### Computed volume per atom, effective electron mass and band gap of crystals of three elements

The table below lists the volume per atom, effective electron mass and band gap of 10 crystals of three elements, calculated with PBE+U in SIESTA 5.4.2. The mean atomic mass in the table is not a calculated result but follows directly from the chemical formula.

| crystal | volume per atom (Å³) | electron mass (mₑ) | mean atomic mass (u) | band gap (eV) |
|---|---|---|---|---|
| HfGeO4 (Cmmm) | 11.451 | 0.297 | 52.52 | 1.210 |
| ZrGeO4 (I-4m2) | 13.094 | 0.628 | 37.98 | 2.478 |
| HfNF (half-Heusler) | 11.627 | 1.171 | 70.50 | 3.846 |
| NbVO5 (Cm) | 13.505 | 1.472 | 31.98 | 1.837 |
| TiGeO3 (cubic perovskite) | 11.849 | 0.282 | 33.70 | 1.903 |
| CdNiO2 (R-3m) | 11.507 | 0.176 | 50.78 | 0.517 |
| CuScO2 (R-3m) | 13.113 | 0.671 | 35.12 | 2.588 |
| TiGe2O6 (C2) | 15.355 | 1.078 | 32.12 | 3.707 |
| TaSbO5 (C2/m) | 14.438 | 0.396 | 54.67 | 1.125 |
| YCuO2 (R-3m) | 15.784 | 0.660 | 46.11 | 2.692 |

The band gap ranges from 0.517 eV for CdNiO2 to 3.846 eV for HfNF. There is a broad tendency for the band gap to follow the effective electron mass, so that a larger effective electron mass mostly comes with a larger band gap. Not every pair follows it, however. For NbVO5 the effective electron mass is 1.472 mₑ and for YCuO2 it is 0.660 mₑ, so NbVO5 has the larger effective electron mass, but its band gap of 1.837 eV is smaller than the 2.692 eV found for YCuO2. TaSbO5 is also an exception when set beside TiGeO3, because its effective electron mass of 0.396 mₑ is larger than the 0.282 mₑ of TiGeO3 while its band gap of 1.125 eV is smaller than the 1.903 eV of TiGeO3.